# Density of states near the Fermi level and work function for a set of films that contain nitrogen

The table lists the density of states near the Fermi level and work function of 15 films that contain nitrogen, calculated with optB88-vdW in CP2K. The calculations start from structures that had already been relaxed with PBE.

```
crystal           crystal structure    film  DOS within 0.2 eV of the Fermi level (states/eV per atom)  work function (eV)
ZrNbN2(11-20)                 P-6m2   9.2 Å                                                      0.564               4.074
TaMoN(100)                   P4/nmm   7.7 Å                                                      0.692               4.263
ZrTa2N3(10-10)                P-62m  18.3 Å                                                      0.350               5.150
TaNbCN(11-20)                   R3m   6.3 Å                                                      0.578               4.267
Ti3NbN4(100)                 I4/mmm   8.6 Å                                                      0.532               3.194
Hf2Ti2CN3(11-20)               R-3m   6.3 Å                                                      0.494               3.727
ZrHf2CN2(10-10)               P-3m1   8.4 Å                                                      0.327               4.072
ZrN(110)                  rock salt  11.4 Å                                                      0.429               3.144
TaMoN2(10-10)                 P-3m1   7.5 Å                                                      0.454               4.623
Nb3CN2(010)                    Immm   4.4 Å                                                      0.591               3.537
Ti2CN(11-20)                  P-3m1   9.0 Å                                                      0.599               3.690
Ti2NbCN2(10-10)               P-3m1   7.9 Å                                                      0.400               4.154
WMoN2(100)                     Imm2   7.2 Å                                                      0.649               4.797
Ti3CN2(10-10)                 P-3m1  10.5 Å                                                      0.401               4.122
NbN(10-10)                NiAs type   7.7 Å                                                      0.455               3.749
```

The density of states near the Fermi level ranges from 0.327 states/eV per atom for ZrHf2CN2(10-10) to 0.692 states/eV per atom for TaMoN(100). There is no obvious connection here between the work function and the density of states near the Fermi level. A similar work function does not guarantee a similar density of states near the Fermi level. ZrNbN2(11-20) (4.074 eV) and Ti2NbCN2(10-10) (4.154 eV) are close in work function, yet their density of states near the Fermi level is 0.564 states/eV per atom and 0.400 states/eV per atom.